## Crystals of space group Pmmn, longitudinal speed of sound, shear modulus and transverse speed of sound

This table lists the longitudinal speed of sound, shear modulus and transverse speed of sound of 9 crystals of space group Pmmn, which I calculated with PET-OMat-S in UPET 0.3.1. Unlike the other columns, the mean atomic mass needs no calculation beyond the formula.

<table>
<tr><th>crystal</th><th>longitudinal speed of sound (km/s)</th><th>shear modulus (GPa)</th><th>mean atomic mass (u)</th><th>transverse speed of sound (km/s)</th></tr>
<tr><td>NiCu2Sn</td><td>4.4</td><td>40.24</td><td>76.12</td><td>2.097</td></tr>
<tr><td>NiIr</td><td>5.2</td><td>127.34</td><td>125.46</td><td>2.796</td></tr>
<tr><td>MnFeCoNi</td><td>5.2</td><td>52.61</td><td>57.10</td><td>2.523</td></tr>
<tr><td>NiPdSi2</td><td>5.7</td><td>52.10</td><td>55.32</td><td>2.723</td></tr>
<tr><td>WSiGe</td><td>5.8</td><td>136.53</td><td>94.85</td><td>3.551</td></tr>
<tr><td>NbVNi4</td><td>5.9</td><td>73.72</td><td>63.10</td><td>2.941</td></tr>
<tr><td>VNi3</td><td>6.2</td><td>89.01</td><td>56.76</td><td>3.246</td></tr>
<tr><td>TiNiSi2</td><td>6.7</td><td>61.21</td><td>40.68</td><td>3.513</td></tr>
<tr><td>ZrVN2</td><td>7.8</td><td>130.41</td><td>42.55</td><td>4.372</td></tr>
</table>

Crystals with a higher longitudinal speed of sound mostly have a higher transverse speed of sound as well. VNi3 has a higher longitudinal speed of sound than WSiGe (6.2 km/s against 5.8 km/s), yet its transverse speed of sound is lower (3.246 km/s against 3.551 km/s). I find the highest longitudinal speed of sound for ZrVN2 (7.8 km/s) and the lowest longitudinal speed of sound for NiCu2Sn (4.4 km/s). The mean longitudinal speed of sound comes to 6.6 km/s over the 3 crystals that contain vanadium, and to 5.5 km/s over all others.